Silicon interstitials in crystals that contain germanium: maximum shift of a host atom and defect formation energy

For 10 silicon interstitials in crystals that contain germanium, the maximum shift of a host atom and defect formation energy were calculated with MACE-MPA-0 using MACE, and the results are collected in the following table.

```
crystal     crystal structure                             defect  max. shift of a host atom (Å)  defect formation energy (eV)
SiGe4                    R-3m  Si interstitial, cell of 31 atoms                           0.11                          2.89
Si5Ge2                   Imm2  Si interstitial, cell of 29 atoms                           1.30                          3.07
Si2GeO6                    C2  Si interstitial, cell of 37 atoms                           1.75                          1.60
Zn4SiGeO8                 I-4  Si interstitial, cell of 29 atoms                           1.53                          2.74
Si9Ge3N16                  P1  Si interstitial, cell of 29 atoms                           0.14                          3.86
SiGe                     Pmma  Si interstitial, cell of 33 atoms                           0.07                          2.79
Si3Ge5                  P-43m  Si interstitial, cell of 33 atoms                           0.08                          2.67
Si11Ge                     Cm  Si interstitial, cell of 37 atoms                           0.05                          2.49
Si2Ge                   I-4m2  Si interstitial, cell of 31 atoms                           0.07                          2.68
Si2Ge4SnPb                I-4  Si interstitial, cell of 33 atoms                           0.14                          1.84
```

Of all the entries, the Si interstitial in Si11Ge shows the smallest maximum shift of a host atom and the Si interstitial in Si2GeO6 the largest, with values of 0.05 Å and 1.75 Å respectively. Knowing the defect formation energy of a crystal in this table does not allow a reliable guess at its maximum shift of a host atom. A similar defect formation energy does not guarantee a similar maximum shift of a host atom. For the Si interstitial in Zn4SiGeO8 the two values are 2.74 eV and 1.53 Å, and for the Si interstitial in SiGe they are 2.79 eV and 0.07 Å. All defects considered here are neutral. Their energies are given for atoms exchanged with the pure elements.